# Volume per atom and density of crystals that contain lead from calculation

In a series of unnamed-code calculations with PBE, the volume per atom and density were determined for 8 crystals that contain lead, and the table summarizes the outcome. The mean atomic mass is included for comparison. It follows from the formula and is not an outcome of the calculations.

```
crystal	structure	volume per atom (Å³)	density (g/cm³)	mean atomic mass (u)
HfPbO3	Cm	14.72	9.78	86.74
GeSnPb14	P-4m2	42.19	7.61	193.26
ZnPb2F6	I4/mmm	14.57	7.52	65.97
Sn2PbP2	P-4m2	25.52	6.59	101.31
Ge4SnPb3	Amm2	32.60	6.56	128.85
Sc2ZnPbO6	P-6m2	12.96	5.87	45.85
Zr2Pb2Br3N3	Pmm2	25.30	5.77	87.86
Si9Pb	R3m	22.09	3.46	46.00
```

The calculated volume per atom reaches its largest value for GeSnPb14, namely 42.19 Å³, and its smallest for Sc2ZnPbO6, namely 12.96 Å³. A general tendency emerges from the data, in that a larger volume per atom is usually found in crystals with a higher mean atomic mass. Not all crystals follow the trend, as HfPbO3 and Si9Pb show. The mean atomic mass is higher for HfPbO3 (86.74 u versus 46.00 u), but the volume per atom of HfPbO3, 14.72 Å³, is smaller than that of Si9Pb, 22.09 Å³. Averaged over the 3 crystals that contain tin, the volume per atom comes to 33.44 Å³, compared with 17.93 Å³ for the others.